The density, density of states near the Fermi level and volume per atom of crystals that contain tantalum

The table lists the density, density of states near the Fermi level and volume per atom of 12 crystals that contain tantalum. All values were calculated with PBE in SIESTA.

```
crystal           structure  density (g/cm³)  DOS within 0.2 eV of the Fermi level (states/eV per atom)  volume per atom (Å³)
Ti3TaW4                Cmmm            13.23                                                      1.181                 16.63
TaSiGe2                 R3m             6.27                                                      0.654                 23.44
TaMo              CsCl type            13.64                                                      0.636                 16.85
ZrHfTaN3               P3m1            11.78                                                      0.364                 11.57
Ti2TaVSi4              Pmm2             6.21                                                      0.602                 14.70
Ta5VN3                   Cm            14.08                                                      0.414                 13.08
Ba2TiTaO6            P4/mmm             7.31                                                      0.233                 13.61
KTaS3      cubic perovskite             4.57                                                      0.367                 22.98
TaNbMnMo3               R3m            10.42                                                      1.043                 16.38
Zr2HfTaN4              P4mm            10.58                                                      0.341                 11.73
TaW7                  Im-3m            18.60                                                      0.424                 16.38
Ca2TaFeO6            P4/mmm             5.56                                                      0.258                 12.33
```

When the crystals are compared, a larger volume per atom is usually matched by a higher density of states near the Fermi level. KTaS3 is an exception. Its volume per atom is larger than that of TaNbMnMo3 (22.98 Å³ against 16.38 Å³). Yet its density of states near the Fermi level, 0.367 states/eV per atom, is lower than that of TaNbMnMo3, 1.043 states/eV per atom. Compare Ti3TaW4 and TaW7. Their volume per atom is close (16.63 Å³, 16.38 Å³). Their density of states near the Fermi level clearly differs (1.181 states/eV per atom, 0.424 states/eV per atom).